# Crystals that contain gallium, computed minimum direct gaps

The table below lists the minimum direct gaps of 10 crystals that contain gallium, calculated with LDA in GPAW. Structural relaxation was carried out separately, with PBE, before the present calculations. The column for mean atomic mass requires no calculation of the kind described above. It is determined by the formula.

| crystal | structure | mean atomic mass (u) | minimum direct gap (eV) |
|---|---|---|---|
| Ga10SbAsP8 | Pm | 57 | 0.2 |
| LaYGa2O6 | P-3m1 | 46 | 2.6 |
| SrScGaO4 | I4mm | 38 | 3.4 |
| GaHO2 | Pmn2_1 | 26 | 2.9 |
| Al2GaInCd2O8 | Pm | 42 | 1.0 |
| AlGa2InP4 | Cm | 51 | 1.3 |
| YSc3Ga2N6 | Pmm2 | 37 | 0.8 |
| GaAlAs2 | R3m | 62 | 0.5 |
| GaOs2P | P2_1 | 120 | 0.3 |
| Al3GaO6 | Pm | 25 | 3.1 |

A higher mean atomic mass generally goes together with a smaller minimum direct gap in this table. The tendency does not hold for LaYGa2O6 and YSc3Ga2N6. Although the mean atomic mass of LaYGa2O6 is higher (46 u, compared with 37 u), its minimum direct gap of 2.6 eV is larger than the 0.8 eV of YSc3Ga2N6. The comparison of SrScGaO4 with GaHO2 gives one more exception. SrScGaO4 has the higher mean atomic mass (38 u, against 26 u for GaHO2), while its minimum direct gap of 3.4 eV is nonetheless larger than the 2.9 eV found for GaHO2.